**The elastic constant C13, mean nearest-neighbour distance, elastic constant C11 and elastic constant C12 of crystals that contain niobium**

The table below lists the elastic constant C13, mean nearest-neighbour distance, elastic constant C11 and elastic constant C12 of 8 crystals that contain niobium, all calculated with PET-OMat-S in UPET.

```
crystal    structure  C13 (GPa)  mean nearest-neighbour distance (Å)  C11 (GPa)  C12 (GPa)
LiNbTeO6          R3         77                                1.946     216.29      21.65
HfTi3NbN5       I4mm        156                                2.135     458.27     208.80
Ba2NbAlO6     P4/mmm        100                                2.164     280.47      89.42
Ba2NbFeO6     P4/mmm         86                                2.180     273.29      88.94
NbMoN2          R-3m        273                                2.185     334.86     296.17
Ba2ScNbO6     P4/mmm         78                                2.201     274.92      79.19
YNbBe2Si2      P-3m1         60                                2.382     290.84      63.59
NbRu2Mo         P4mm        178                                2.605     263.24     221.67
```

Sorting the crystals by elastic constant C12 reveals a general tendency for the elastic constant C13 to be higher where the elastic constant C12 is higher. The trend does not hold for every pair. For YNbBe2Si2 the elastic constant C12 is 63.59 GPa, higher than the 21.65 GPa of LiNbTeO6, but the elastic constant C13 of YNbBe2Si2 is 60 GPa, which is lower than the 77 GPa found for LiNbTeO6. Taking the 4 crystals that contain oxygen as one group, their mean elastic constant C12 comes to 69.80 GPa, against 197.56 GPa for all other crystals in the table.